### Computed minimum direct gap, effective electron mass and effective hole mass of crystals of four elements

The values of minimum direct gap, effective electron mass and effective hole mass shown here for 8 crystals of four elements come from PBE calculations carried out in GPAW 26.7.0. The mean atomic mass is not a calculated result. It follows directly from the chemical formula.

| crystal | structure | minimum direct gap (eV) | electron mass (mₑ) | mean atomic mass (u) | hole mass (mₑ) |
|---|---|---|---|---|---|
| MgCd2SnO4 | Pmm2 | 1.71 | 0.639 | 53.98 | 2.611 |
| HfSi2GeO8 | R3m | 3.84 | 0.619 | 36.27 | 1.775 |
| Ba2Ti2SO5 | Pmm2 | 1.78 | 0.592 | 48.24 | 1.046 |
| MgZn2CdS4 | P3m1 | 1.59 | 0.176 | 49.46 | 0.532 |
| CaSiGe2S5 | Cm | 1.16 | 1.482 | 41.52 | 0.453 |
| GaInAg2S4 | I-4 | 0.61 | 0.108 | 66.07 | 0.310 |
| MgZn2Cd3O6 | Cm | 0.37 | 0.114 | 49.02 | 0.306 |
| Mg2Cd2Te3Se | Amm2 | 1.16 | 0.127 | 91.90 | 0.287 |

A larger effective hole mass tends to go with a larger minimum direct gap, although not in every case. This does not hold for GaInAg2S4 and Mg2Cd2Te3Se. The effective hole mass of GaInAg2S4 is larger (0.310 mₑ against 0.287 mₑ), but its minimum direct gap of 0.61 eV is smaller than the 1.16 eV of Mg2Cd2Te3Se. The minimum direct gap ranges from 0.37 eV for MgZn2Cd3O6 up to 3.84 eV for HfSi2GeO8. It should be kept in mind that this sort of calculation does not establish whether the crystals can be made, and some are purely hypothetical.